## Calculated electronic permittivity, Young's modulus and bulk modulus of crystals of three elements

The table lists 7 crystals of three elements with their electronic permittivity, Young's modulus and bulk modulus, calculated with r2SCAN in the unnamed code. The mean atomic mass requires no calculation beyond the formula.

```
crystal         structure  electronic relative permittivity  Young's modulus (GPa)  bulk modulus (GPa)  mean atomic mass (u)
K4I3Cl              Im-3m                               2.9                   20.2               15.63                    72
AlPO4                 I-4                               2.1                   50.6               21.30                    20
NaMgF3   cubic perovskite                               1.9                  120.5               79.21                    21
Al5InP6              Pmm2                               7.7                  122.1               86.52                    36
MgZnO2              P-4m2                               3.4                  123.8              136.87                    30
HfSO                P2_13                               6.5                  170.3              151.30                    76
ScGaO3               R-3c                               4.5                  195.8              159.78                    33
```

The Young's modulus of ScGaO3, 195.8 GPa, is the highest Young's modulus in the table. At the other end stands K4I3Cl with 20.2 GPa. The Young's modulus and the bulk modulus give one and the same ordering of the crystals.